Below are calculated values of mean nearest-neighbour distance, density and formation energy for 10 crystals of space group Cm. The calculations used LDA in VASP 6.6.1.

| crystal | mean nearest-neighbour distance (Å) | density (g/cm³) | formation energy (eV/atom) |
|---|---|---|---|
| AlGa2InSb4 | 2.649 | 5.42 | −0.09 |
| Ge2Sb2Se3S2 | 2.589 | 5.41 | −0.25 |
| Pd8Ge4Sn3Pb | 2.550 | 10.29 | −0.50 |
| Si7Ge8C | 2.264 | 4.22 | 0.12 |
| ScIn3N4 | 2.109 | 6.25 | −0.63 |
| Al2Ga2P3N | 2.101 | 3.50 | −0.51 |
| Fe5Co3B4 | 2.075 | 8.36 | −0.40 |
| BaTaNb2O6 | 2.058 | 7.86 | −2.68 |
| MgZn2O3 | 1.949 | 4.91 | −2.15 |
| AlGaO3 | 1.814 | 4.93 | −2.83 |

The formation energy and the mean nearest-neighbour distance tend to rise together. Some crystals do not follow this. Si7Ge8C and Ge2Sb2Se3S2 do not fit the tendency. The formation energy is 0.12 eV/atom for Si7Ge8C and −0.25 eV/atom for Ge2Sb2Se3S2. The mean nearest-neighbour distance is 2.264 Å for Si7Ge8C and 2.589 Å for Ge2Sb2Se3S2, so the mean nearest-neighbour distance of Si7Ge8C is smaller. With LDA, calculated volumes are usually a little below measured ones. This makes the densities a little too high.